### Table of shear modulus and bulk modulus for crystals of space group I-43d

Below you find the shear modulus and bulk modulus for 6 crystals of space group I-43d. The numbers are calculated values. We used SevenNet-l3i5 in SevenNet. No calculation is behind the mean atomic mass. You can read it off the formula.

| crystal | shear modulus (GPa) | mean atomic mass (u) | bulk modulus (GPa) |
|---|---|---|---|
| Zr3As4 | 41 | 81.9 | 137.90 |
| Zr3N4 | 27 | 47.1 | 136.21 |
| Si3N4 | 151 | 20.0 | 251.33 |
| Zr3P4 | 43 | 56.8 | 149.97 |
| Sn3N4 | 45 | 58.9 | 91.90 |
| Ge3N4 | 99 | 39.1 | 181.92 |

Si3N4 has the highest shear modulus in the table, at 151 GPa. Zr3N4 has the lowest shear modulus, at 27 GPa. Compare the bulk modulus with the shear modulus. On the whole, a higher bulk modulus comes with a higher shear modulus. Compare Zr3As4 with Sn3N4. The bulk modulus is 137.90 GPa for Zr3As4 and 91.90 GPa for Sn3N4. By the tendency, you would expect the opposite of what we find: the shear modulus of Zr3As4 is lower, 41 GPa against 45 GPa.